**Crystals that contain titanium, with calculated formation energy and mean nearest-neighbour distance**

For 11 crystals that contain titanium, the formation energy and mean nearest-neighbour distance were calculated with PBE in CP2K and collected in the table below.

```
crystal             formation energy (eV/atom)  mean nearest-neighbour distance (Å)
Li2TiTa (Pmm2)                          0.3318                               2.7349
TiTaSi2Ge2 (C2)                        -0.3532                               2.6015
ZrTi3Si4Ge4 (C2)                       -0.4498                               2.5974
HfTi3P3C (R3m)                         -1.0367                               2.4057
Ti3Nb3Al2C4 (P3m1)                     -0.7368                               2.2632
ZrTi3N4 (C2/m)                         -1.7771                               2.1152
Ti2CdN2 (P4mm)                         -0.8846                               2.0717
Ti2Mo2CN (Imm2)                        -0.6408                               2.0381
PbTiO3 (P4mm)                          -2.3186                               1.9959
Ti2NbWO8 (Immm)                        -2.5957                               1.9839
HfTiO4 (P2_12_12)                      -3.2934                               1.9576
```

The mean nearest-neighbour distance ranged from 1.9576 Å for HfTiO4 to 2.7349 Å for Li2TiTa. The table showed a tendency for crystals of larger mean nearest-neighbour distance to have a higher formation energy. Compared with Ti2Mo2CN, HfTi3P3C had a larger mean nearest-neighbour distance, 2.4057 Å against 2.0381 Å, but a lower formation energy, -1.0367 eV/atom against -0.6408 eV/atom, contrary to the tendency.

The calculations did not settle whether each of these crystals can be made. Some of them exist only on paper.